## Mean nearest-neighbour distance, formation energy and density of crystals of two elements

For 10 crystals of two elements, I calculated mean nearest-neighbour distance, formation energy and density with MACE-MPA-0 in MACE 0.3.16, and the table collects them. Mean atomic masses are taken from the formulas rather than calculated.

| crystal | structure | mean nearest-neighbour distance (Å) | mean atomic mass (u) | formation energy (eV/atom) | density (g/cm³) |
|---|---|---|---|---|---|
| RuW3 | Pm-3n | 2.54 | 163 | 0.0666 | 17.944 |
| VW2 | Fmmm | 2.67 | 140 | -0.0720 | 15.029 |
| RhRu | R-3m | 2.71 | 102 | 0.0727 | 12.040 |
| ZnSb | Pbca | 2.69 | 94 | -0.0209 | 6.089 |
| Fe3Pd | Immm | 2.51 | 68 | 0.0466 | 8.759 |
| FeCo3 | Fm-3m | 2.46 | 58 | 0.0282 | 8.455 |
| VCr3 | Fm-3m | 2.50 | 52 | -0.0499 | 7.101 |
| Al7Pt | Pmmm | 2.76 | 48 | -0.2238 | 5.020 |
| NiH | rock salt | 1.86 | 30 | -0.0926 | 7.666 |
| TiO2 | fluorite | 2.09 | 27 | -2.9335 | 4.705 |

- In general, a higher density comes with a higher mean atomic mass in this table.
- Against the tendency, FeCo3 and ZnSb stand the other way round in mean atomic mass: FeCo3 has the higher density (8.455 g/cm³ vs. 6.089 g/cm³), but a mean atomic mass of 58 u, which is lower than 94 u.
- Although its atoms are heavier, ZnSb is less dense than FeCo3, because they take up more room: 25.5 Å³ per atom against 11.4 Å³. Density is mean atomic mass over volume per atom, so the extra space outweighs the extra mass.
- For TiO2 the density is 4.705 g/cm³, the lowest in the set, whereas RuW3 reaches 17.944 g/cm³, the highest.